The table lists the density and volume per atom of 19 crystals of space group P-4m2, calculated with SevenNet-0+D3(BJ) in SevenNet 0.13.0. Unlike the other columns, the mean atomic mass needs no calculation and follows from the formula.

| crystal | density (g/cm³) | volume per atom (Å³) | mean atomic mass (u) |
|---|---|---|---|
| In2BiAs | 6.4 | 33.245 | 128.4 |
| Rb4Al3GaO8 | 3.8 | 16.876 | 38.8 |
| Zr3HfO8 | 7.1 | 11.352 | 48.3 |
| NbAlO4 | 5.2 | 9.813 | 30.6 |
| In4BiSb3 | 6.0 | 35.883 | 129.2 |
| In2BiSb | 6.3 | 36.723 | 140.1 |
| CuAgBr2 | 5.4 | 25.595 | 82.8 |
| Al2AsP | 3.1 | 21.475 | 40.0 |
| GaAlSb2 | 4.9 | 29.037 | 85.1 |
| GaInAs2 | 5.4 | 25.595 | 83.6 |
| Zr3TiO8 | 5.6 | 11.024 | 37.5 |
| AlInBi2 | 6.5 | 35.517 | 139.9 |
| GaAlN2 | 4.7 | 10.949 | 31.2 |
| CsKMgSe2 | 3.4 | 34.619 | 70.9 |
| In4Sb3P | 5.5 | 32.476 | 106.9 |
| ZnHgI4 | 5.7 | 37.803 | 128.9 |
| LaGdPt2Bi2 | 11.7 | 26.088 | 184.0 |
| GaInSb2 | 5.6 | 31.832 | 107.0 |
| MgMnSe2 | 3.9 | 25.373 | 59.3 |

Of all entries, LaGdPt2Bi2 reaches the highest density with 11.7 g/cm³, while Al2AsP stays at 3.1 g/cm³, the lowest value listed. There is a general tendency for the density to be higher in crystals where the mean atomic mass is higher. GaInSb2 and Zr3HfO8 break the pattern. GaInSb2 has the higher mean atomic mass, 107.0 u to 48.3 u, but its density is lower, 5.6 g/cm³ to 7.1 g/cm³. Density equals mean atomic mass divided by volume per atom. The atoms of GaInSb2 are heavier than those of Zr3HfO8, but they also occupy more space, 31.832 Å³ against 11.352 Å³, which makes GaInSb2 the less dense of the two. Among the 5 crystals that contain bismuth, the density averages 7.4 g/cm³. The other crystals average 5.0 g/cm³.